The outward shift of the neighbours and maximum shift of a host atom of 12 silicon vacancies in crystals that contain tin in this table come from PBE calculations in VASP 6.6.1.

| crystal | crystal structure | defect | mean outward shift of neighbours (Å) | max. shift of a host atom (Å) |
|---|---|---|---|---|
| Si10GeSn | Cm | Si vacancy (site 2 of 6), cell of 35 atoms | −0.2 | 0.674 |
| Si5Sn3 | P-43m | Si vacancy (next to 4 Si), cell of 31 atoms | −0.5 | 0.533 |
| Si5Ge6Sn | Pm | Si vacancy (site 2 of 5), cell of 23 atoms | −0.2 | 0.519 |
| Si3Ge5Sn2 | R3m | Si vacancy (next to 4 Ge), cell of 29 atoms | −0.3 | 0.502 |
| Si9Sn | R3m | Si vacancy (site 5 of 9), cell of 29 atoms | −0.2 | 0.451 |
| Si8Ge7Sn | R3m | Si vacancy (site 2 of 8), cell of 47 atoms | −0.4 | 0.437 |
| Si2GeSn | P-4m2 | Si vacancy, +2.4% biaxial strain in the (001) plane, cell of 31 atoms | −0.2 | 0.382 |
| Mg2SiSnN4 | I-4 | Si vacancy, cell of 31 atoms | 0.4 | 0.378 |
| SiSn | Imm2 | Si vacancy, cell of 31 atoms | −0.3 | 0.360 |
| Si4Ge3Sn | R3m | Si vacancy (site 3 of 4), cell of 31 atoms | −0.3 | 0.331 |
| Si7SnC8 | Pm | Si vacancy (site 1 of 7), cell of 31 atoms | 0.2 | 0.300 |
| Si8GeSn | R3m | Si vacancy (site 8 of 8), cell of 29 atoms | −0.3 | 0.273 |

In this table the outward shift of the neighbours and the maximum shift of a host atom show no clear relation. Maximum shift of a host atom ranges from 0.273 Å for the Si vacancy in Si8GeSn to 0.674 Å for the Si vacancy in Si10GeSn.